The mean nearest-neighbour distance, density, maximum zone-centre phonon frequency without LO shift and shear modulus of 19 crystals of four elements are given below. Each value is a calculated result. The calculations used PET-OMat-S in UPET. Not all of these crystals are known to be makeable. Calculations like these cannot decide that. Some exist only on paper.

| crystal | structure | mean nearest-neighbour distance (Å) | density (g/cm³) | max. phonon at Γ, no LO shift (cm⁻¹) | shear modulus (GPa) |
|---|---|---|---|---|---|
| HfVCu2O4 | P4/mmm | 2.182 | 8.2 | 409.0 | 40 |
| NiCuPdSn | Pmm2 | 2.691 | 9.8 | 216.8 | 36 |
| Pd3Pt3Si2Ge | P-62m | 2.463 | 12.6 | 388.9 | 47 |
| LaMnRuSi2 | I-4m2 | 2.574 | 6.6 | 357.2 | 69 |
| PtGeTeS | R3m | 2.660 | 8.6 | 202.7 | 25 |
| NbMo2CN2 | P3m1 | 2.184 | 8.5 | 695.0 | 189 |
| Al3GaB2N6 | P3m1 | 1.735 | 3.8 | 1147.4 | 102 |
| MgHfCu2O4 | P-6m2 | 2.060 | 6.6 | 520.8 | 26 |
| Ba2SbAsS6 | Fm-3m | 2.680 | 4.4 | 294.1 | 33 |
| TaNbAl4Co6 | Pmm2 | 2.540 | 7.9 | 353.3 | 73 |
| CrMoCN | P3m1 | 2.091 | 7.7 | 631.7 | 196 |
| Hf2Si2Ge3C | Fmm2 | 2.210 | 7.1 | 707.4 | 27 |
| Zr2NbCN2 | I4mm | 2.248 | 7.2 | 580.8 | 145 |
| MgSnAsP | I2_12_12_1 | 2.581 | 3.8 | 321.9 | 25 |
| Cd2HgTe2Se | I-4m2 | 2.792 | 6.1 | 152.9 | 14 |
| KEuNi2As2 | P-3m1 | 2.659 | 5.7 | 249.1 | 21 |
| Ce2GaSb4As | I4mm | 3.160 | 7.6 | 150.9 | 21 |
| TaNbV2N4 | Pmm2 | 2.141 | 9.1 | 707.1 | 224 |
| HfTiCrN3 | I4mm | 2.060 | 8.7 | 630.6 | 129 |

TaNbV2N4 has the highest shear modulus in the table, at 224 GPa. Cd2HgTe2Se has the lowest, at 14 GPa. Crystals with a higher shear modulus mostly have a higher maximum zone-centre phonon frequency without LO shift as well. This is a tendency, not a strict rule. Compare TaNbAl4Co6 with Hf2Si2Ge3C. The shear modulus is higher for TaNbAl4Co6, at 73 GPa against 27 GPa. The maximum zone-centre phonon frequency without LO shift of TaNbAl4Co6, 353.3 cm⁻¹, is nevertheless lower than that of Hf2Si2Ge3C, 707.4 cm⁻¹. Among the crystals here, 6 contain nitrogen. For these, the shear modulus averages 164 GPa. For all others it averages 35 GPa.